Calculated transverse speed of sound, Poisson's ratio and Young's modulus of crystals that contain molybdenum

The table below lists the transverse speed of sound, Poisson's ratio and Young's modulus of 16 crystals that contain molybdenum, as calculated with PBEsol in VASP 6.6.1.

```json
[
  {"crystal": "WMo3N4", "structure": "P-3m1", "transverse speed of sound (km/s)": 4.557, "Poisson's ratio": 0.2533, "Young's modulus (GPa)": 577.67},
  {"crystal": "K3Mo2IO7", "structure": "P6_3/mmc", "transverse speed of sound (km/s)": 1.526, "Poisson's ratio": 0.3514, "Young's modulus (GPa)": 22.66},
  {"crystal": "MoSb", "structure": "WC type", "transverse speed of sound (km/s)": 2.914, "Poisson's ratio": 0.2821, "Young's modulus (GPa)": 204.29},
  {"crystal": "TiMoP2", "structure": "Imm2", "transverse speed of sound (km/s)": 4.318, "Poisson's ratio": 0.2583, "Young's modulus (GPa)": 279.06},
  {"crystal": "WMoSi4", "structure": "Cmme", "transverse speed of sound (km/s)": 4.898, "Poisson's ratio": 0.1652, "Young's modulus (GPa)": 455.05},
  {"crystal": "CrMo3", "structure": "Fm-3m", "transverse speed of sound (km/s)": 3.537, "Poisson's ratio": 0.3061, "Young's modulus (GPa)": 321.02},
  {"crystal": "TiMoN2", "structure": "P4/mmm", "transverse speed of sound (km/s)": 4.276, "Poisson's ratio": 0.3198, "Young's modulus (GPa)": 358.69},
  {"crystal": "MoO3", "structure": "Cmcm", "transverse speed of sound (km/s)": 3.571, "Poisson's ratio": 0.2960, "Young's modulus (GPa)": 140.27},
  {"crystal": "VMoSi4", "structure": "C2/m", "transverse speed of sound (km/s)": 5.375, "Poisson's ratio": 0.1856, "Young's modulus (GPa)": 380.42},
  {"crystal": "AgMo3", "structure": "Pm-3n", "transverse speed of sound (km/s)": 2.528, "Poisson's ratio": 0.3741, "Young's modulus (GPa)": 186.22},
  {"crystal": "Tl2MoO6", "structure": "P-31m", "transverse speed of sound (km/s)": 2.540, "Poisson's ratio": 0.3460, "Young's modulus (GPa)": 150.71},
  {"crystal": "Cr3Mo", "structure": "Fm-3m", "transverse speed of sound (km/s)": 3.799, "Poisson's ratio": 0.3061, "Young's modulus (GPa)": 322.10},
  {"crystal": "TiMo", "structure": "CsCl type", "transverse speed of sound (km/s)": 1.332, "Poisson's ratio": 0.4635, "Young's modulus (GPa)": 40.58},
  {"crystal": "VMo", "structure": "CsCl type", "transverse speed of sound (km/s)": 2.980, "Poisson's ratio": 0.3568, "Young's modulus (GPa)": 209.69},
  {"crystal": "W3Mo", "structure": "Fm-3m", "transverse speed of sound (km/s)": 2.955, "Poisson's ratio": 0.2946, "Young's modulus (GPa)": 388.99},
  {"crystal": "NbMoSi4", "structure": "C2/m", "transverse speed of sound (km/s)": 5.090, "Poisson's ratio": 0.1907, "Young's modulus (GPa)": 370.86}
]
```

- A higher Poisson's ratio is usually accompanied by a lower transverse speed of sound in this table.
- Not every pair follows the trend. TiMoN2, whose Poisson's ratio is higher than that of MoSb (0.3198 versus 0.2821), has a transverse speed of sound of 4.276 km/s, which is higher than the 2.914 km/s found for MoSb.
- At the upper end of the range of Poisson's ratios stands TiMo with 0.4635, and at the lower end WMoSi4 with 0.1652.
- Those 3 crystals in the table that contain silicon average 0.1805 in Poisson's ratio, while the others average 0.3237.